## Table of bulk modulus, maximum zone-centre phonon frequency without LO shift and Young's modulus for crystals of four elements

Below are bulk modulus, maximum zone-centre phonon frequency without LO shift and Young's modulus of 9 crystals of four elements. All values were calculated with SevenNet-0 in SevenNet.

| crystal | bulk modulus (GPa) | max. phonon at Γ, no LO shift (cm⁻¹) | Young's modulus (GPa) |
|---|---|---|---|
| Mg4HfTiO8 (P222_1) | 138.97 | 683.44 | 166.24 |
| CrAgTeSe (R3m) | 54.50 | 209.93 | 23.67 |
| AlGaInP3 (Cm) | 73.39 | 386.42 | 82.21 |
| HfCo2MoSi2 (Pmc2_1) | 223.32 | 394.45 | 160.25 |
| TiNi2MoSi2 (Pmc2_1) | 187.72 | 372.04 | 138.82 |
| CoPtW8Si2 (P422) | 268.76 | 439.05 | 155.51 |
| MnFe2Ni2Pt3 (Pmm2) | 121.06 | 198.78 | 115.26 |
| TaNb2Co8Mo (P3m1) | 222.65 | 314.65 | 141.00 |
| Li3Co2AgO6 (C2/m) | 84.24 | 483.42 | 76.48 |

Bulk modulus spans from 54.50 GPa for CrAgTeSe to 268.76 GPa for CoPtW8Si2. On the whole, bulk modulus follows Young's modulus: the higher the Young's modulus, the higher the bulk modulus, with exceptions. Mg4HfTiO8 and CoPtW8Si2 go against this: Mg4HfTiO8 has the higher Young's modulus (166.24 GPa against 155.51 GPa) but the lower bulk modulus (138.97 GPa against 268.76 GPa). Crystals that contain silicon (3 of them) average 226.60 GPa in bulk modulus. The others average 115.80 GPa. These results do not tell whether every crystal here can be made, and some exist only on paper.